## Computed degree of spin polarisation near the Fermi level and maximum atomic spin moment of crystals that contain titanium

Each row of the table is one of 12 crystals that contain titanium, and the columns give the degree of spin polarisation near the Fermi level and maximum atomic spin moment. All values come from calculations with r2SCAN, run in VASP 6.6.1. The calculations use structures that had first been relaxed with PBEsol.

\begin{tabular}{lrrr}
\hline
crystal & structure & degree of spin polarisation (\%) & max. spin moment of an atom (μB) \\
\hline
Ti4CrAlN2 & P-6m2 & 13.69 & 2.901 \\
GdTiGe & I4/mmm & 26.87 & 7.036 \\
TiWO4 & P-4m2 & 33.40 & 0.442 \\
Cs2HfTiBr6 & P-3m1 & 42.58 & 1.498 \\
TiTlSeO & Pmm2 & 46.56 & 0.385 \\
ZrTi2CrC4 & C2/m & 50.34 & 2.042 \\
TiAlSb2O6 & Pmm2 & 68.41 & 0.645 \\
LaTi2FeO6 & I-42m & 85.38 & 3.491 \\
ZrTi2PbO6 & I-42m & 87.36 & 0.668 \\
La2TiCoO6 & Fm-3m & 99.10 & 2.647 \\
TiBO3 & R-3c & 100.00 & 0.920 \\
TiRuPb2O6 & I4/m & 100.00 & 1.439 \\
\hline
\end{tabular}

The mean degree of spin polarisation near the Fermi level is 77.53 % for the 8 crystals that contain oxygen and 33.37 % for all the others. There is no clear connection between the degree of spin polarisation near the Fermi level and the maximum atomic spin moment among these crystals.